The following table gives the density, band gap and mean nearest-neighbour distance for 9 crystals of space group I-4. Every entry is the result of a PBEsol calculation performed with VASP.

| crystal | density (g/cm³) | band gap (eV) | mean nearest-neighbour distance (Å) |
|---|---|---|---|
| ZrHfTa2O8 | 9.8 | 0.00 | 2.01 |
| InCu2BO4 | 6.2 | 0.00 | 1.71 |
| SiGePb2O8 | 8.1 | 0.00 | 1.80 |
| Zn2SiSnBi4 | 7.2 | 0.00 | 2.72 |
| ZnCd2HgTe4 | 6.4 | 0.37 | 2.70 |
| Al2CuAuTe4 | 6.1 | 0.76 | 2.60 |
| ScTaGe2O8 | 6.9 | 3.46 | 1.83 |
| LiLaMo2O8 | 4.9 | 3.47 | 1.89 |
| SrCaNbGaO6 | 5.4 | 3.64 | 2.08 |

Similar band gaps do not imply similar densities, as ScTaGe2O8 and LiLaMo2O8 show: 3.46 eV and 3.47 eV in band gap, but 6.9 g/cm³ and 4.9 g/cm³ in density. A larger band gap goes, in most cases, with a lower density. Consider ScTaGe2O8 and InCu2BO4. The band gap is 3.46 eV for ScTaGe2O8 and 0.00 eV for InCu2BO4, so ScTaGe2O8 has the larger band gap. Its density, however, is higher: 6.9 g/cm³, as against 6.2 g/cm³. Band gaps calculated with PBEsol are usually smaller than measured ones. I should add that these calculations say nothing about whether each of these crystals can actually be made. Some are known only from calculations.